The table lists the substitution energy, change in volume per atom and distance to the site's neighbours of 12 point defects in crystals that contain zinc, calculated with MACE-MPA-0 in MACE.

| crystal | crystal structure | defect | substitution energy (eV) | change in volume (%) | mean distance to neighbours (Å) |
|---|---|---|---|---|---|
| ZnCdSeS | P3m1 | Ga-doped, cell of 32 atoms | 0.08 | -1.771 | 2.4341 |
| Cu2ZnSnSe4 | I-42m | Ni-doped, cell of 32 atoms | 0.47 | -0.751 | 2.3642 |
| Li2ZnSnSe4 | I-4 | Fe-doped, cell of 32 atoms | 1.39 | -0.571 | 2.4150 |
| MgZn5O6 | P3m1 | Al-doped, cell of 36 atoms | -2.87 | -0.452 | 1.8105 |
| Zn2CdSeS2 | Imm2 | Cl-doped, cell of 30 atoms | -0.19 | -0.404 | 2.6768 |
| Mg3ZnO4 | Pm-3m | Al-doped, cell of 32 atoms | -1.61 | 0.235 | 1.9676 |
| Mg5Zn3O8 | C2/m | Ga-doped, cell of 32 atoms | 0.72 | 0.973 | 2.0592 |
| ZnGa2Se4 | I-4 | Sb-doped, +3% biaxial strain in the (001) plane, cell of 35 atoms | 1.84 | 1.463 | 2.8346 |
| Cu2ZnSnS4 | I-4 | Ge-doped, cell of 32 atoms | 1.84 | 2.036 | 2.5679 |
| ZnS | P6_3mc | Te-doped, cell of 32 atoms | 1.23 | 2.575 | 2.5635 |
| KZnF3 | cubic perovskite | Ag-doped, cell of 40 atoms | 3.77 | 3.193 | 2.2388 |
| MgZnSi2O6 | R3 | Sb-doped, cell of 40 atoms | 5.52 | 3.876 | 2.0110 |

In the table, the largest change in volume per atom belongs to Sb-doped MgZnSi2O6 (3.876 %) and the smallest change in volume per atom to Ga-doped ZnCdSeS (-1.771 %). On the whole, the change in volume per atom rises with the substitution energy, though not in every case.

An exception is Ga-doped ZnCdSeS: its substitution energy is higher than that of Al-doped MgZn5O6 (0.08 eV against -2.87 eV), yet its change in volume per atom is smaller (-1.771 % against -0.452 %). Also contrary to the tendency, Ni-doped Cu2ZnSnSe4 has a higher substitution energy than Al-doped Mg3ZnO4, 0.47 eV compared with -1.61 eV, while its change in volume per atom, at -0.751 %, is smaller than the 0.235 % found for Al-doped Mg3ZnO4. The mean change in volume per atom is -0.407 % for the 5 crystals that contain selenium and 1.777 % for all others.